Calculated band gap and effective hole mass for crystals that contain tin

Table lists 11 crystals that contain tin with band gap and effective hole mass, calculated with PBEsol in SIESTA 5.4.2. Note on mean atomic mass: derived from the formula only.

```
crystal              band gap (eV)  mean atomic mass (u)  hole mass (mₑ)
Ba3Hf2SnO9 (P-3m1)           4.255                 68.78           1.137
Hf2SiSnO8 (Imm2)             2.347                 52.65           1.661
HfSiSn2O8 (P-1)              2.139                 47.67           2.961
Hf2GeSnO8 (Cmm2)             2.137                 56.36           1.776
HfSiGeSnO8 (P-1)             1.747                 43.83           1.550
HfGe2SnO8 (Cmm2)             1.579                 47.54           1.668
MgSn3O4 (P-1)                0.958                 55.55           1.105
MgZnSn6O8 (P1)               0.891                 58.12           1.069
CsTlSn2Cl6 (P4/mmm)          0.551                 78.74           0.062
Zr2HfNi3Sn3 (Imm2)           0.517                 99.24           0.612
Ge4SnTe2Se3 (R3m)            0.380                 90.13           0.112
```

In most rows a larger effective hole mass goes with a larger band gap. Exception: Hf2GeSnO8 has the larger effective hole mass (1.776 mₑ vs 1.137 mₑ for Ba3Hf2SnO9), but its band gap is smaller (2.137 eV vs 4.255 eV).